Formation energy, band gap and mean nearest-neighbour distance of crystals that contain oxygen

Using GPAW at the PBEsol level, we obtain the formation energy, band gap and mean nearest-neighbour distance for 13 crystals that contain oxygen. The table below summarizes them.

\begin{tabular}{lrrrr}
\hline
crystal & structure & formation energy (eV/atom) & band gap (eV) & mean nearest-neighbour distance (Å) \\
\hline
Hf2NO & R-3m & -2.09 & 0.000 & 2.234 \\
IrO2 & Pa-3 & -0.82 & 0.000 & 1.988 \\
AuBiSeO & R3m & -0.26 & 0.000 & 2.486 \\
Ba2TiTaO6 & Fm-3m & -3.12 & 0.000 & 2.185 \\
W2MoO9 & P-3m1 & -2.07 & 0.266 & 1.896 \\
V2Cd2O7 & Fd-3m & -1.85 & 1.420 & 1.941 \\
TaVO5 & P-1 & -2.52 & 1.665 & 1.800 \\
Zr2HfTiO8 & Amm2 & -3.37 & 2.777 & 2.004 \\
Na2ZnSiO4 & C222\_1 & -2.14 & 3.164 & 1.846 \\
Si2SnO6 & C2 & -2.30 & 3.351 & 1.669 \\
HfGeO4 & P4/nbm & -2.63 & 3.800 & 1.869 \\
HfSiO4 & Imm2 & -2.97 & 4.868 & 1.709 \\
HfSiO4 & F-43m & -2.98 & 4.925 & 1.685 \\
\hline
\end{tabular}

Among these crystals, AuBiSeO has the largest mean nearest-neighbour distance, 2.486 Å, and Si2SnO6 the smallest, 1.669 Å. The table shows a general tendency for the mean nearest-neighbour distance to drop as the band gap grows. One exception concerns Zr2HfTiO8 and W2MoO9: Zr2HfTiO8 has the larger band gap, 2.777 eV compared with 0.266 eV, but its mean nearest-neighbour distance, 2.004 Å, is larger than the 1.896 Å of W2MoO9. A comparison of HfGeO4 with TaVO5 gives one more exception. The band gap is larger for HfGeO4 (3.800 eV) than for TaVO5 (1.665 eV), but the mean nearest-neighbour distance is larger for HfGeO4 (1.869 Å) than for TaVO5 (1.800 Å).